Each row holds one of 17 films with (11-20) faces, together with its mean nearest-neighbour distance, minimum direct gap and surface energy. The values come from PBEsol calculations run in GPAW.

\begin{tabular}{lrrrrr}
\hline
crystal & crystal structure & film & mean nearest-neighbour distance (Å) & minimum direct gap (eV) & surface energy (J/m²) \\
\hline
HgTe(11-20) & wurtzite & 11.5 Å & 2.77 & 0.66 & 0.155 \\
Al3AsPN(11-20) & P3m1 & 5.5 Å & 2.12 & 0.64 & 0.658 \\
ZnSiN2(11-20) & R3m & 7.7 Å & 1.76 & 1.23 & 1.286 \\
MgCdSeS(11-20) & R3m & 6.2 Å & 2.45 & 2.15 & 0.488 \\
Sn2TeS(11-20) & R-3m & 4.3 Å & 2.70 & 1.32 & 0.224 \\
Cd3TeSeS(11-20) & P3m1 & 8.7 Å & 2.56 & 1.38 & 0.278 \\
MgGeN2(11-20) & P3m1 & 6.4 Å & 1.86 & 1.06 & 1.238 \\
AlGa2As3(11-20) & P3m1 & 6.0 Å & 2.45 & 0.52 & 0.772 \\
Al3AsP2(11-20) & P3m1 & 3.9 Å & 2.32 & 2.22 & 0.750 \\
LuCuIN(11-20) & P3m1 & 5.6 Å & 2.10 & 1.19 & 0.779 \\
MgZnSe2(11-20) & P3m1 & 6.1 Å & 2.43 & 2.49 & 0.428 \\
MgCdTe2(11-20) & P3m1 & 9.2 Å & 2.75 & 2.07 & 0.286 \\
InTlS2(11-20) & R-3m & 5.8 Å & 2.61 & 0.84 & 0.485 \\
ZnCdTeSe(11-20) & P3m1 & 8.6 Å & 2.50 & 1.68 & 0.292 \\
Ge2SnS3(11-20) & P3m1 & 7.7 Å & 2.47 & 0.93 & 0.253 \\
Al3Ga2Sb5(11-20) & R3m & 4.3 Å & 2.61 & 1.39 & 0.510 \\
In3SbAsP(11-20) & P3m1 & 8.7 Å & 2.60 & 0.89 & 0.478 \\
\hline
\end{tabular}

At the top end of the mean nearest-neighbour distance range stands HgTe(11-20) with 2.77 Å. The bottom end is ZnSiN2(11-20) with 1.76 Å. Crystals with a larger mean nearest-neighbour distance mostly have a lower surface energy, though not every pair follows this. For InTlS2(11-20) and Ge2SnS3(11-20) the tendency is reversed: mean nearest-neighbour distance 2.61 Å against 2.47 Å, surface energy 0.485 J/m² against 0.253 J/m², so InTlS2(11-20) has the larger mean nearest-neighbour distance but the higher surface energy. AlGa2As3(11-20) and Ge2SnS3(11-20) have nearly the same mean nearest-neighbour distance (2.45 Å and 2.47 Å) but clearly different surface energy: 0.772 J/m² against 0.253 J/m².